# Table of band gap and effective hole mass for crystals that contain indium

This exercise uses calculated data for 7 crystals that contain indium. The table gives band gap and effective hole mass, obtained with PW91 in GPAW 26.7.0. Before these calculations, all structures had been relaxed with PBE.

| crystal | band gap (eV) | hole mass (mₑ) |
|---|---|---|
| Sc2GaInS6 (P-3m1) | 0.37 | 0.164 |
| AlGa5In2N8 (P3m1) | 0.56 | 0.563 |
| Sc5InN6 (P2/m) | 0.58 | 0.452 |
| AlInB2N4 (P3m1) | 0.62 | 0.612 |
| ZnGaInTe4 (I-4) | 0.87 | 0.195 |
| InTl2SbS4 (P-42c) | 1.00 | 0.643 |
| Sc2GaInO6 (P-3m1) | 2.01 | 0.689 |

Compare any two crystals in the table. In most cases, the one with the larger effective hole mass also has the larger band gap. An example against the trend is AlGa5In2N8 compared with ZnGaInTe4. With 0.563 mₑ against 0.195 mₑ, AlGa5In2N8 has the larger effective hole mass. Its band gap, however, is smaller: 0.56 eV against 0.87 eV. Look at the column for the band gap. Its largest entry, 2.01 eV, is that of Sc2GaInO6. Its smallest entry, 0.37 eV, is that of Sc2GaInS6. We now average the band gap over two groups. For the 3 crystals that contain nitrogen, the mean is 0.59 eV. For all others it is 1.06 eV.